For this part of the work we calculated the band gaps of 6 crystals of space group Pm-3m, using B3LYP as implemented in VASP, and the results are collected in the table below. We took the crystal structures as relaxed earlier with PBE. The column for mean atomic mass is derived from the formulas alone and required no calculation.

```
crystal   band gap (eV)  mean atomic mass (u)
Ca3SnO            0.827                 50.99
Sc3InN4           1.956                 38.21
Ag4Br3Cl          2.345                 88.33
Ca3GeO            0.948                 41.77
Ag4BrCl3          2.465                 77.22
Mg4SO3            5.564                 22.16
```

The band gap and the mean atomic mass do not appear to be connected in any clear way for these crystals. Of all the entries, Mg4SO3 shows the largest band gap, namely 5.564 eV, and Ca3SnO the smallest, namely 0.827 eV.